None of the values below were measured. The maximum atomic spin moment and gap between filled and empty levels of these 8 point defects in crystals that contain oxygen were calculated with r2SCAN in the unnamed plane-wave code. Before these calculations, the crystal structures had been relaxed with PBEsol.

| crystal | crystal structure | defect | max. spin moment of an atom (μB) | gap between filled and empty levels (eV) |
|---|---|---|---|---|
| ZrTi3O8 | P2 | N-doped, cell of 24 atoms | 0.6 | 1.298 |
| Zr2HfSnS2O6 | Fmm2 | Cu-doped, cell of 24 atoms | 0.6 | 0.884 |
| AgAuO | Cmme | Ni-doped, cell of 24 atoms | 0.9 | 0.696 |
| GaCuW2O8 | P2 | F-doped, cell of 24 atoms | 0.3 | 0.333 |
| YScSiO5 | C2 | middle pair of F dopants, cell of 32 atoms | 0.3 | 0.159 |
| K6MnO4 | P6_3mc | O vacancy (8-fold site), cell of 43 atoms | 3.8 | 0.047 |
| InGaZnO4 | R3m | Cd-doped, cell of 28 atoms | 0.3 | 0.000 |
| MnZnO3 | R32 | La-doped, cell of 40 atoms | 2.4 | 0.000 |

Set side by side, the maximum atomic spin moments and gaps between filled and empty levels in the table do not follow each other in any obvious way.